### Results for crystals of space group P2/m that contain bromine: density and volume per atom

Values of density and volume per atom were calculated for 7 crystals of space group P2/m that contain bromine using PET-OMat-S+D3(BJ) in UPET 0.3.1 and are tabulated here. The column for mean atomic mass is derived from the formula of each crystal and involves no calculation.

\begin{tabular}{lrrr}
\hline
crystal & density (g/cm³) & volume per atom (Å³) & mean atomic mass (u) \\
\hline
TaBiBr8 & 5.33 & 32.05 & 102.92 \\
TaSbBr8 & 4.97 & 31.45 & 94.19 \\
TaAsBr8 & 4.99 & 29.77 & 89.51 \\
Lu2PBrCl2 & 4.91 & 29.98 & 88.62 \\
TaPBr8 & 4.90 & 28.84 & 85.12 \\
CaCdBr4 & 4.28 & 30.50 & 78.68 \\
GaCuBr4 & 5.10 & 24.56 & 75.48 \\
\hline
\end{tabular}

The volume per atom mostly increases along with the mean atomic mass, with some exceptions. The tendency does not hold for TaAsBr8 and CaCdBr4. Although TaAsBr8 has a higher mean atomic mass (89.51 u against 78.68 u), its volume per atom is smaller (29.77 Å³ against 30.50 Å³). Averaged over the 4 crystals that contain tantalum, the volume per atom is 30.53 Å³. For the rest of the table the mean is 28.35 Å³.